### Crystals that contain platinum: Poisson's ratio, formation energy, mean nearest-neighbour distance and transverse speed of sound

Here we collect the Poisson's ratio, formation energy, mean nearest-neighbour distance and transverse speed of sound of 13 crystals that contain platinum. Every value was calculated with MACE-MPA-0, using MACE.

| crystal | structure | Poisson's ratio | formation energy (eV/atom) | mean nearest-neighbour distance (Å) | transverse speed of sound (km/s) |
|---|---|---|---|---|---|
| Y4Pt4GeSn3 | P-43m | 0.3617 | −1.000 | 2.850 | 1.5 |
| PdPt3Si4 | Pm | 0.3360 | −0.660 | 2.433 | 2.4 |
| Pt2SiGe | P2_1/m | 0.3519 | −0.599 | 2.456 | 2.1 |
| TiPtSi2 | Pmn2_1 | 0.4201 | −0.569 | 2.524 | 1.7 |
| Al2Pt9Ge | P4/mmm | 0.3532 | −0.562 | 2.764 | 2.1 |
| Ni2PtRu3Si3 | Amm2 | 0.3340 | −0.503 | 2.334 | 2.8 |
| AlCuPt | Imma | 0.3558 | −0.432 | 2.511 | 2.2 |
| Pt5IrSiGe2 | Pm | 0.4171 | −0.390 | 2.458 | 1.4 |
| Fe2NiCuPt4 | Pmma | 0.3272 | −0.197 | 2.659 | 2.4 |
| InCuPt | half-Heusler | 0.4556 | −0.129 | 2.608 | 0.9 |
| NiPt3 | Cu3Au type | 0.3577 | −0.062 | 2.745 | 2.0 |
| FeNi2Pt | P3m1 | 0.3345 | 0.003 | 2.550 | 2.5 |
| AuPt3 | Cu3Au type | 0.3939 | 0.071 | 2.836 | 1.5 |

No crystal here goes above the transverse speed of sound of Ni2PtRu3Si3, which is 2.8 km/s, or below that of InCuPt, which is 0.9 km/s. A higher transverse speed of sound mostly goes with a lower Poisson's ratio in this table, although the trend is not strict. Not all crystals follow this pattern. The transverse speed of sound is higher for TiPtSi2 (1.7 km/s) than for Y4Pt4GeSn3 (1.5 km/s), whereas the Poisson's ratio of TiPtSi2 (0.4201) is higher than that of Y4Pt4GeSn3 (0.3617). On average, the transverse speed of sound is 2.4 km/s for the 4 crystals that contain nickel and 1.8 km/s for the rest.